# Calculated density of states near the Fermi level, maximum zone-centre phonon frequency without LO shift, lattice parameter a and minimum optical phonon frequency for crystals of the Cu3Au type

The table below lists density of states near the Fermi level, maximum zone-centre phonon frequency without LO shift, lattice parameter a and minimum optical phonon frequency for 6 crystals of the Cu3Au type, calculated with PBE+rVV10L in VASP.

| crystal | DOS within 0.2 eV of the Fermi level (states/eV per atom) | max. phonon at Γ, no LO shift (cm⁻¹) | a (Å) | min. optical phonon at Γ (cm⁻¹) |
|---|---|---|---|---|
| La3Pb | 1.4 | 103 | 5.0548 | 72 |
| La3In | 1.4 | 104 | 5.0405 | 39 |
| AuSn3 | 0.4 | 116 | 4.6121 | 20 |
| Ag3Au | 0.3 | 163 | 4.1151 | 98 |
| AuPd3 | 1.3 | 202 | 3.9725 | 123 |
| Cu3Au | 0.3 | 213 | 3.7618 | 119 |

Lattice parameter a is largest for La3Pb (5.0548 Å) and smallest for Cu3Au (3.7618 Å). Maximum zone-centre phonon frequency without LO shift and lattice parameter a rank these crystals in exactly opposite orders.